For this report I calculated the density of states near the Fermi level, density and lattice parameter a of 11 crystals of space group P-62m that contain cobalt with PBEsol, using GPAW 26.7.0, and the results are collected in the table.

```json
[
  {"crystal": "Co3W3SiGe2", "DOS within 0.2 eV of the Fermi level (states/eV per atom)": 1.09, "density (g/cm³)": 12.86, "a (Å)": 5.9856},
  {"crystal": "HfGaCo", "DOS within 0.2 eV of the Fermi level (states/eV per atom)": 0.69, "density (g/cm³)": 11.44, "a (Å)": 6.8731},
  {"crystal": "Hf3Co3SiGe2", "DOS within 0.2 eV of the Fermi level (states/eV per atom)": 0.69, "density (g/cm³)": 11.26, "a (Å)": 6.3056},
  {"crystal": "CoMoGe", "DOS within 0.2 eV of the Fermi level (states/eV per atom)": 1.05, "density (g/cm³)": 9.56, "a (Å)": 6.0114},
  {"crystal": "NbCoB", "DOS within 0.2 eV of the Fermi level (states/eV per atom)": 0.87, "density (g/cm³)": 8.42, "a (Å)": 5.8187},
  {"crystal": "Zr3Co3SiGe2", "DOS within 0.2 eV of the Fermi level (states/eV per atom)": 0.75, "density (g/cm³)": 7.79, "a (Å)": 6.3501},
  {"crystal": "Ti3Co3Si2Pb", "DOS within 0.2 eV of the Fermi level (states/eV per atom)": 0.76, "density (g/cm³)": 7.65, "a (Å)": 6.1176},
  {"crystal": "NbCoSi", "DOS within 0.2 eV of the Fermi level (states/eV per atom)": 0.86, "density (g/cm³)": 7.58, "a (Å)": 6.1375},
  {"crystal": "Ti3Co3SiGe2", "DOS within 0.2 eV of the Fermi level (states/eV per atom)": 0.83, "density (g/cm³)": 6.98, "a (Å)": 6.0824},
  {"crystal": "CoSiGe", "DOS within 0.2 eV of the Fermi level (states/eV per atom)": 0.71, "density (g/cm³)": 6.58, "a (Å)": 6.3264},
  {"crystal": "TiCoSi", "DOS within 0.2 eV of the Fermi level (states/eV per atom)": 0.72, "density (g/cm³)": 5.92, "a (Å)": 5.9641}
]
```

Crystals with a higher density of states near the Fermi level mostly have a smaller lattice parameter a, though this is a tendency and not a strict rule. I noticed at least one case that does not fit. With 0.86 states/eV per atom, the density of states near the Fermi level of NbCoSi is higher than the 0.72 states/eV per atom of TiCoSi, but the lattice parameter a of NbCoSi is larger, at 6.1375 Å against 5.9641 Å.

Likewise, Co3W3SiGe2 has a higher density of states near the Fermi level than NbCoB (1.09 states/eV per atom and 0.87 states/eV per atom), while the lattice parameter a I calculated for Co3W3SiGe2, 5.9856 Å, is larger than the 5.8187 Å I got for NbCoB. The lattice parameter a ranges from 5.8187 Å for NbCoB to 6.8731 Å for HfGaCo.

Calculations like these do not show whether all of these crystals can actually be made, and some of them exist only on paper.